### Films that contain germanium: electron affinity, mean nearest-neighbour distance and ionisation energy

Using PBEsol as implemented in CP2K, the electron affinity, mean nearest-neighbour distance and ionisation energy of 8 films that contain germanium were calculated. The results are shown below.

```
crystal             crystal structure    film  electron affinity (eV)  mean nearest-neighbour distance (Å)  ionisation energy (eV)
GeSb2Te2Se2(10-11)               R-3m  10.6 Å                   4.596                               2.7538                     4.7
Sc2GeTe4(100)                   I-4m2   5.9 Å                   4.366                               2.7774                     5.1
GeS2(110)                       I-42d   7.9 Å                   4.385                               2.1707                     6.3
HfGeO4(100)                      Cmmm  12.9 Å                   6.865                               1.9179                     7.9
GeO2(001)                      rutile   7.2 Å                   6.835                               1.8554                     7.2
ZnGeN2(100)                    Pna2_1  10.8 Å                   4.546                               1.8668                     5.6
GeSnTeSe(11-20)                   R3m   4.2 Å                   3.881                               2.6923                     4.6
Ge4SnTe2S3(11-20)                 R3m   4.0 Å                   3.774                               2.5465                     4.9
```

Sc2GeTe4(100) shows the largest mean nearest-neighbour distance in the table (2.7774 Å), while the smallest belongs to GeO2(001) (1.8554 Å). The mean nearest-neighbour distance and the ionisation energy tend to move in opposite directions: a larger mean nearest-neighbour distance usually comes with a lower ionisation energy. For Sc2GeTe4(100) (mean nearest-neighbour distance 2.7774 Å, ionisation energy 5.1 eV) and GeSnTeSe(11-20) (mean nearest-neighbour distance 2.6923 Å, ionisation energy 4.6 eV), the tendency fails: the larger mean nearest-neighbour distance belongs to Sc2GeTe4(100), yet its ionisation energy is higher. Although their mean nearest-neighbour distances are close (1.8554 Å for GeO2(001), 1.8668 Å for ZnGeN2(100)), the ionisation energies of GeO2(001) and ZnGeN2(100) differ clearly: 7.2 eV against 5.6 eV.